Crystals that contain potassium: effective hole mass, effective electron mass and elastic constant C44

For 10 crystals that contain potassium, we calculated effective hole mass, effective electron mass and elastic constant C44 with r2SCAN in VASP 6.6.1. The results are in the table.

| crystal | hole mass (mₑ) | electron mass (mₑ) | C44 (GPa) |
|---|---|---|---|
| KCl (rock salt) | 1.7 | 0.45 | 6.42 |
| KMgScN2 (P-4m2) | 1.7 | 0.42 | 4.10 |
| KClO3 (R3m) | 2.7 | 1.05 | 16.26 |
| KMgBiH6 (P3m1) | 1.1 | 0.77 | 6.61 |
| KPbCl3 (cubic perovskite) | 0.2 | 0.28 | 3.56 |
| KI (CsCl type) | 0.9 | 0.31 | 3.87 |
| KBr (rock salt) | 1.4 | 0.39 | 5.30 |
| KSnAs (P6_3mc) | 0.4 | 0.11 | 17.29 |
| K4CdAs2 (R-3m) | 2.0 | 0.26 | 4.78 |
| K3SF (Pm-3m) | 1.1 | 0.35 | 11.04 |

The elastic constant C44 is highest for KSnAs, with 17.29 GPa, and lowest for KPbCl3, with 3.56 GPa. We see no clear link between the elastic constant C44 and the effective electron mass here.